## Calculated density, band gap and mean nearest-neighbour distance for crystals that contain sodium

For 7 crystals that contain sodium I calculated the density, band gap and mean nearest-neighbour distance with PBEsol, using SIESTA 5.4.2. The results are in the table below. With PBEsol, the calculated band gaps usually come out smaller than the measured values.

| crystal | density (g/cm³) | band gap (eV) | mean nearest-neighbour distance (Å) |
|---|---|---|---|
| Na2ClF (P4/mmm) | 2.3 | 5.17 | 2.6160 |
| Na6I5Cl (C2/m) | 3.6 | 3.64 | 3.0330 |
| Na6Se2ClO8F (Fm-3m) | 2.8 | 3.35 | 2.0006 |
| Na2YSe2F (Cmmm) | 3.6 | 1.16 | 2.5684 |
| NaMo6Se8 (R-3) | 6.7 | 0.00 | 2.5567 |
| NaFeF3 (Cmcm) | 4.0 | 0.00 | 2.1011 |
| Na4PdPtAs4 (C2/m) | 5.2 | 0.00 | 2.7393 |

The 3 crystals that contain chlorine have a mean band gap of 4.05 eV. The others average 0.29 eV. I see a general tendency for a higher density to go with a smaller band gap. One exception is Na6I5Cl: its density is higher than that of Na6Se2ClO8F (3.6 g/cm³ against 2.8 g/cm³), yet its band gap is larger (3.64 eV against 3.35 eV).